### Calculated mean nearest-neighbour distance and c-axis phonon-limited resistivity at 300 K of crystals of space group P4/mmm

All of the numbers in the following table come from calculations with PBEsol, run in the unnamed plane-wave code. They give the mean nearest-neighbour distance and c-axis phonon-limited resistivity at 300 K of 12 crystals of space group P4/mmm.

| crystal | mean nearest-neighbour distance (Å) | c-axis phonon-limited resistivity at 300 K (μΩ cm) |
|---|---|---|
| AgAu | 2.8541 | 2.48 |
| TiTaNbAl5 | 2.7795 | 37.15 |
| TaCuIr2 | 2.6793 | 13.44 |
| Ti5Cu3 | 2.6671 | 42.95 |
| TiAlW2 | 2.6628 | 8.45 |
| TaWSi4 | 2.6301 | 39.41 |
| TaCo2Ru | 2.6038 | 13.85 |
| Al3Ni2Ru | 2.5083 | 14.40 |
| ZnNiCu2 | 2.5020 | 7.15 |
| AlNi | 2.4788 | 5.49 |
| AlCo2Mo | 2.4732 | 7.43 |
| SrCuO2 | 2.1043 | 719.34 |

Of all the crystals listed, AgAu has the largest mean nearest-neighbour distance (2.8541 Å) and SrCuO2 the smallest (2.1043 Å). For these crystals, the mean nearest-neighbour distance varies without any clear link to the c-axis phonon-limited resistivity at 300 K.